The table below lists the volume per atom, formation energy and density of 9 crystals that contain lead, all calculated with PBE in VASP.

| crystal | structure | volume per atom (Å³) | formation energy (eV/atom) | density (g/cm³) |
|---|---|---|---|---|
| SrZrSnPbO6 | Pm | 14.476 | -2.34 | 6.9 |
| CaNb2Pb3O9 | P-3m1 | 15.258 | -2.15 | 7.2 |
| ZrSnPb2O6 | Pmm2 | 14.619 | -1.94 | 8.2 |
| WMoPb4O10 | Cm | 18.700 | -1.73 | 7.0 |
| Ba7CaPb8O24 | Pm-3m | 16.375 | -1.64 | 7.7 |
| GePbO4 | Cmmm | 12.167 | -1.13 | 7.8 |
| ZnPb3S4 | R-3m | 24.226 | -0.48 | 7.0 |
| Y3Ag3SiPb2 | P-62m | 23.442 | -0.45 | 8.1 |
| InSiPb | P6_3/mmc | 25.310 | 0.38 | 7.7 |

- No crystal in the table has a volume per atom above that of InSiPb (25.310 Å³) or below that of GePbO4 (12.167 Å³).
- There is a rough trend in the table: a larger volume per atom mostly comes with a higher formation energy.
- For CaNb2Pb3O9 and GePbO4 the rule breaks down. The volume per atom is 15.258 Å³ for CaNb2Pb3O9 and 12.167 Å³ for GePbO4, while the formation energy is -2.15 eV/atom for CaNb2Pb3O9 and -1.13 eV/atom for GePbO4, so the formation energy of CaNb2Pb3O9 is lower.
- The 6 crystals that contain oxygen have a mean volume per atom of 15.266 Å³. The others average 24.326 Å³.